Minimum direct gaps of crystals of three elements: calculated values

Below, 8 crystals of three elements are listed together with their minimum direct gaps, which were obtained from PBE+D3(BJ) calculations in Quantum ESPRESSO. The mean atomic mass in the table is not a result of the calculations but follows from the formula.

```
crystal	minimum direct gap (eV)	mean atomic mass (u)
Ga3AlN4 (P-6m2)	1.788	36.5
CdGeCl6 (R3)	2.541	49.7
Sn4SeS7 (Cm)	1.116	64.9
Ag3AuI4 (P3m1)	0.995	128.5
BeSO4 (I-4)	7.280	17.5
BaSiN2 (R3m)	1.159	48.4
HgSnS3 (R-3)	0.578	83.1
AlB3N4 (C2/m)	2.428	14.4
```

Where the minimum direct gap is larger, the mean atomic mass is mostly lower. Against the trend, a larger minimum direct gap is found for CdGeCl6 than for Ga3AlN4 (2.541 eV and 1.788 eV), whereas the mean atomic mass of CdGeCl6 is higher: 49.7 u, compared with 36.5 u. Of all entries, BeSO4 has the largest minimum direct gap, at 7.280 eV, while HgSnS3 has the smallest, at 0.578 eV.